**Change in volume per atom and distance to the site's neighbours of point defects in crystals that contain antimony**

The table below gives change in volume per atom and distance to the site's neighbours for 14 point defects in crystals that contain antimony. All values were obtained from PBE+D3(BJ) calculations carried out in VASP.

| crystal | crystal structure | defect | change in volume (%) | mean distance to neighbours (Å) |
|---|---|---|---|---|
| BiSb3Te5Se | R3m | I-doped, cell of 40 atoms | 1.5 | 3.202 |
| Bi5SbTe5Se4 | P3m1 | 8.33% I | 1.9 | 3.199 |
| BiSb3Te3Se3 | P1 | Pb-doped, cell of 30 atoms | -0.3 | 3.138 |
| SbSeI | Pnma | 25% Pb | 1.8 | 3.117 |
| BiSbTe2Se | R3m | 14.3% Sn, +2.4% biaxial strain in the (0001) plane | -0.1 | 3.033 |
| SbTe | P-3m1 | 4.17% Bi | 0.5 | 2.999 |
| Sb2Te3 | R-3m | 4.76% As | -0.9 | 2.958 |
| Sb3TeSe2 | P-3m1 | P-doped, cell of 48 atoms | -1.3 | 2.946 |
| Sb2Se3 | R-3m | As-doped, cell of 35 atoms | -0.8 | 2.892 |
| VSbSe4 | P-6m2 | 6.25% Cl | 0.2 | 2.886 |
| BiSbSe2Br2 | P2_1/m | As-doped, cell of 24 atoms | -0.8 | 2.727 |
| In3SbSe4S2 | Cm | 25% As | -2.1 | 2.694 |
| SbSI | Pnma | Mg-doped, cell of 24 atoms | -0.7 | 2.534 |
| Sb2TeSeS | R3m | Zn-doped, cell of 35 atoms | -1.0 | 2.313 |

As a rule, though not without exceptions, the crystals with the larger distances to the site's neighbours also show the larger changes in volume per atom. An example that departs from the trend is P-doped Sb3TeSe2. Its distance to the site's neighbours of 2.946 Å lies above the 2.534 Å of Mg-doped SbSI, yet its change in volume per atom is smaller: -1.3 % against -0.7 %. For Pb-doped BiSb3Te3Se3 and SbSeI with 25% Pb, the distance to the site's neighbours is nearly the same, 3.138 Å and 3.117 Å, whereas the change in volume per atom differs clearly, -0.3 % compared with 1.8 %.